Lattice parameter b, lattice parameter c, band gap and formation energy for crystals of space group P1

For 6 crystals of space group P1, the table lists lattice parameter b, lattice parameter c, band gap and formation energy as calculated at the optB88-vdW level in SIESTA.

| crystal | b (Å) | c (Å) | band gap (eV) | formation energy (eV/atom) |
|---|---|---|---|---|
| Ta2NbW3C5 | 5.4223 | 5.4282 | 0.00 | -0.328 |
| W3Te4S2 | 5.9870 | 7.2901 | 0.80 | -0.310 |
| YTaIBr7 | 6.7085 | 7.7567 | 1.07 | -1.663 |
| YTaBr7Cl | 6.4773 | 7.7827 | 1.30 | -1.757 |
| YTaBr7F | 6.4087 | 7.6863 | 1.43 | -1.948 |
| Mg4SiGe2SnN8 | 5.6338 | 6.7264 | 2.40 | -0.937 |

Crystals with a larger lattice parameter c mostly have a larger lattice parameter b as well. YTaBr7Cl goes against this. Its lattice parameter c is larger than that of YTaIBr7 (7.7827 Å against 7.7567 Å), yet its lattice parameter b is smaller (6.4773 Å against 6.7085 Å). Of all entries, YTaIBr7 shows the largest lattice parameter b (6.7085 Å) and Ta2NbW3C5 the smallest (5.4223 Å). Among the 3 entries that contain bromine, the lattice parameter b averages 6.5315 Å. The remaining crystals average 5.6810 Å.